Calculations with PET-OMat-S in UPET gave the formation energy and mean nearest-neighbour distance shown here for 15 crystals that contain nickel.

```
crystal         structure  formation energy (eV/atom)  mean nearest-neighbour distance (Å)
Mg2Ni        antifluorite                        0.05                               2.6484
Mn2NiPtSb2          P-62m                       -0.03                               2.6182
NiGe                P2_13                       -0.17                               2.4637
NiPtGe               Pmmn                       -0.27                               2.3882
Co3NiGe4               R3                       -0.21                               2.3886
NiPt            CsCl type                       -0.02                               2.5837
NiCu3                Pmmm                        0.01                               2.5150
CaZrNi6B             P4mm                       -0.31                               2.3384
Al3Ni2Ag           P4/mmm                       -0.45                               2.5457
NiRu                 P3m1                        0.15                               2.5599
NiPdSi2              P2_1                       -0.34                               2.4339
Mg4Ni3               C2/m                       -0.06                               2.4816
NiRu                 Pmm2                        0.10                               2.5253
Ti2Ni2Si3Ge            Pm                       -0.41                               2.4091
Cr2NiS4            spinel                       -0.64                               2.2458
```

The mean nearest-neighbour distance is largest for Mg2Ni (2.6484 Å) and smallest for Cr2NiS4 (2.2458 Å). A larger mean nearest-neighbour distance mostly goes with a higher formation energy in this set.

An exception is Al3Ni2Ag: its mean nearest-neighbour distance is larger than that of Co3NiGe4 (2.5457 Å against 2.3886 Å), but its formation energy is lower (-0.45 eV/atom against -0.21 eV/atom). Al3Ni2Ag and NiRu (P3m1) have nearly the same mean nearest-neighbour distance (2.5457 Å and 2.5599 Å), but their formation energy differs clearly: -0.45 eV/atom and 0.15 eV/atom.